### A table of niobium-doped crystals with their substitution energy and distance to the site's neighbours

For this exercise, the substitution energy and distance to the site's neighbours of 11 niobium-doped crystals were calculated with r2SCAN, using VASP, and collected in the table below.

| crystal | crystal structure | defect | substitution energy (eV) | mean distance to neighbours (Å) |
|---|---|---|---|---|
| Cu | fcc | Nb-doped, cell of 27 atoms | 1.6 | 2.5935 |
| TiCrP | P-62m | Nb-doped, cell of 27 atoms | 0.5 | 2.6979 |
| TaAgS3 | Cmcm | Nb-doped, cell of 30 atoms | 0.0 | 2.5710 |
| RuO2 | P4_2/mnm | Nb-doped, cell of 24 atoms | -5.1 | 1.9847 |
| TiSiC2 | P3m1 | Nb-doped, cell of 36 atoms | 0.7 | 2.0303 |
| V2AlC | P6_3/mmc | Nb-doped, cell of 32 atoms | 0.3 | 2.1226 |
| TiAl3 | I4/mmm | Nb-doped, cell of 36 atoms | -0.2 | 2.8236 |
| Zr2HfN3 | P-3m1 | Nb-doped, cell of 24 atoms | 1.6 | 2.3087 |
| Ta15W | Pm-3m | Nb-doped, cell of 32 atoms | 0.0 | 2.8846 |
| TiCr2 | cubic Laves | Nb-doped, cell of 24 atoms | 0.0 | 2.8680 |
| Hf2Ge | I4/mcm | Nb-doped, cell of 24 atoms | 0.3 | 3.1752 |

In this table, the substitution energy and the distance to the site's neighbours showed no clear relation to each other.

The defects were neutral, and their energies were for atoms exchanged with the pure elements.